# Calculated maximum atomic spin moments for crystals that contain cobalt

We consider 11 crystals that contain cobalt. Their maximum atomic spin moments were calculated with VASP 6.6.1 at the LDA level and are listed below. Before the present calculations, all structures were relaxed with PBEsol. Of the quantities listed, only the mean atomic mass is obtained from the formula rather than from the calculations.

```
crystal      structure  max. spin moment of an atom (μB)  mean atomic mass (u)
Al2CoCu         P4/mmm                              0.00                    44
Co2CuAg3Sn2      P-4m2                              0.21                    93
Li4Fe3CoO8        R-3m                              1.03                    24
Co3Au3Sn2         R-3m                              1.50                   126
CoCu2Ag2Rh3         P1                              1.56                    89
Co3Pd            P-6m2                              1.66                    71
V3Fe3Co2         P-4m2                              2.07                    55
Mn2Co2SiGe       P-6m2                              2.09                    55
Fe6CoNi5        P4/mmm                              2.42                    57
MnFe2Co4Ni5       Pmmm                              2.58                    58
Fe2CoPd2          I4mm                              2.86                    77
```

The maximum atomic spin moment ranges from 0.00 μB for Al2CoCu to 2.86 μB for Fe2CoPd2. In this table, the mean atomic mass and the maximum atomic spin moment show no clear relation.